For 7 point defects in crystals that contain silicon, the maximum shift of a host atom, gap between filled and empty levels and defect formation energy were calculated with rev-vdW-DF2 using VASP, and the results are collected below.

```
crystal  crystal structure                                                                 defect  max. shift of a host atom (Å)  gap between filled and empty levels (eV)  defect formation energy (eV)
SiS2                  Ibam                                     S-on-Si antisite, cell of 36 atoms                            0.7                                      1.87                          1.56
SiGeO4               P-4m2                             O vacancy (next to 2 Ge), cell of 23 atoms                            0.2                                      1.52                          3.26
SiSe2                 Ibam  Se vacancy, +1.5% biaxial strain in the (100) plane, cell of 35 atoms                            0.4                                      1.48                          2.08
SiC                  P-6m2                       Si-on-C antisite (site 1 of 2), cell of 36 atoms                            0.8                                      1.10                          2.49
CrSiTe3                R-3                                       C interstitial, cell of 31 atoms                            0.6                                      0.17                          2.55
SiO2                I4/mcm                                           Si vacancy, cell of 23 atoms                            0.1                                      0.16                         13.08
GeSiC2                 R3m                                           Si vacancy, cell of 27 atoms                            0.3                                      0.10                          3.80
```

Of all the crystals listed, the S-on-Si antisite in SiS2 comes out with the largest gap between filled and empty levels (1.87 eV), while the Si vacancy in GeSiC2 has the smallest (0.10 eV). Crystals with a higher defect formation energy mostly have a smaller gap between filled and empty levels. The O vacancy in SiGeO4 does not fit this tendency. Its defect formation energy is higher than that of the Si-on-C antisite in SiC (3.26 eV against 2.49 eV), yet its gap between filled and empty levels is larger (1.52 eV against 1.10 eV).